Table of ionisation energy, electron affinity and minimum direct gap across films with (110) faces

For 6 films with (110) faces we calculated the ionisation energy, electron affinity and minimum direct gap with HSE06, using VASP. The results are collected in the table below. Structural relaxation was done separately, with PBE, ahead of the calculations reported here.

```json
[
  {"crystal": "MgSnPb4S6(110)", "crystal structure": "P2/m", "film": "7.2 Å", "ionisation energy (eV)": 5.469, "electron affinity (eV)": 3.463, "minimum direct gap (eV)": 2.1},
  {"crystal": "CsI(110)", "crystal structure": "CsCl type", "film": "16.5 Å", "ionisation energy (eV)": 5.637, "electron affinity (eV)": 1.355, "minimum direct gap (eV)": 4.3},
  {"crystal": "ZnTe(110)", "crystal structure": "zinc blende", "film": "6.5 Å", "ionisation energy (eV)": 5.794, "electron affinity (eV)": 3.337, "minimum direct gap (eV)": 2.6},
  {"crystal": "AlP(110)", "crystal structure": "zinc blende", "film": "11.7 Å", "ionisation energy (eV)": 6.222, "electron affinity (eV)": 4.226, "minimum direct gap (eV)": 2.5},
  {"crystal": "TiSnS4(110)", "crystal structure": "Imma", "film": "7.6 Å", "ionisation energy (eV)": 6.727, "electron affinity (eV)": 5.330, "minimum direct gap (eV)": 1.4},
  {"crystal": "RbNaTiF6(110)", "crystal structure": "F-43m", "film": "12.0 Å", "ionisation energy (eV)": 9.978, "electron affinity (eV)": 3.523, "minimum direct gap (eV)": 6.5}
]
```

The largest electron affinity in the table belongs to TiSnS4(110), and the smallest electron affinity belongs to CsI(110). Sorting by electron affinity and by ionisation energy gives broadly similar orders, since crystals with a larger electron affinity tend to have a higher ionisation energy. When MgSnPb4S6(110) and CsI(110) are compared, the tendency is reversed: MgSnPb4S6(110) has the larger electron affinity, 3.463 eV against 1.355 eV, yet its ionisation energy is lower, 5.469 eV against 5.637 eV.